# Crystals of space group Cm and their calculated minimum direct gaps

The following table summarizes the minimum direct gaps of 10 crystals of space group Cm, as calculated with GPAW at the rSCAN level. The atomic positions and cell parameters had been optimized with PBEsol before these calculations were performed. Unlike the other columns, the mean atomic mass is determined by the composition alone and was not calculated.

| crystal | minimum direct gap (eV) | mean atomic mass (u) |
|---|---|---|
| Al2Ga3BN6 | 3.61 | 29.83 |
| AlGaIn2O6 | 2.39 | 42.23 |
| Ba3TiAl2O8 | 2.66 | 45.84 |
| Si3Ge2 | 1.06 | 45.90 |
| AlGa5P6 | 2.21 | 46.79 |
| Al4SbAs2P | 1.31 | 51.31 |
| Li2Ga2Se3S | 0.23 | 52.79 |
| Ga4SbAs2P | 0.40 | 72.68 |
| Al3Ga2InSb6 | 1.04 | 88.81 |
| AlGaInSb3 | 0.75 | 96.13 |

Crystals with a higher mean atomic mass tend to have a smaller minimum direct gap. A deviation is observed for Al3Ga2InSb6 compared with Li2Ga2Se3S. Its mean atomic mass is higher (88.81 u against 52.79 u), but its minimum direct gap (1.04 eV) is larger than that of Li2Ga2Se3S (0.23 eV).

The largest minimum direct gap in the table is found for Al2Ga3BN6 (3.61 eV), and the smallest for Li2Ga2Se3S (0.23 eV). The 7 crystals that contain aluminium have a mean minimum direct gap of 2.00 eV, compared with 0.56 eV for the others.